This table lists the band gap and electron affinity of 7 films that contain sodium. All values were calculated with PBE0@PBE in GPAW. The crystal structures were relaxed beforehand with a different method, PBEsol.

| crystal | crystal structure | film | band gap (eV) | electron affinity (eV) |
|---|---|---|---|---|
| NaSbTe2(11-20) | R-3m | 10.9 Å | 1.6 | 3.515 |
| NaBiTe2(11-20) | R3m | 10.5 Å | 2.1 | 3.558 |
| Na2CdSnSe4(010) | C2/m | 8.0 Å | 3.1 | 3.328 |
| Na3PS4(001) | I-43m | 17.3 Å | 4.2 | 2.571 |
| NaC(110) | I4_1/acd | 9.5 Å | 5.3 | 0.915 |
| NaNbO3(11-20) | R3c | 5.5 Å | 5.9 | 1.477 |
| Na2BrCl(110) | P4/mmm | 8.7 Å | 6.6 | 1.265 |

The electron affinity and the band gap mostly move in opposite directions here. Where the electron affinity is larger, the band gap is usually smaller. Compare NaBiTe2(11-20) with NaSbTe2(11-20). The electron affinity is 3.558 eV for NaBiTe2(11-20) and 3.515 eV for NaSbTe2(11-20). By the tendency, you would expect the opposite of what we find: the band gap of NaBiTe2(11-20) is larger, 2.1 eV against 1.6 eV. The band gap spans a range from 1.6 eV for NaSbTe2(11-20) to 6.6 eV for Na2BrCl(110).